## Calculated band gap and density for crystals of space group P-1

This table collects calculated band gap and density for 6 crystals of space group P-1. The calculations used PBEsol and were carried out in SIESTA.

| crystal | band gap (eV) | density (g/cm³) |
|---|---|---|
| BeGaAgS3 | 2.04 | 4.0 |
| CaC2 | 0.93 | 2.3 |
| Sr5Sb3O12 | 0.00 | 5.7 |
| Sr5Sb2PO12 | 0.00 | 5.5 |
| AgSnF6 | 0.00 | 5.1 |
| Ba2Si3Ge | 0.00 | 4.7 |

The largest and smallest values of density are found for Sr5Sb3O12 (5.7 g/cm³) and CaC2 (2.3 g/cm³) respectively. The density mostly decreases as the band gap increases, with some exceptions. The tendency does not hold for BeGaAgS3 and CaC2. Although BeGaAgS3 has a larger band gap (2.04 eV against 0.93 eV), its density is higher (4.0 g/cm³ against 2.3 g/cm³).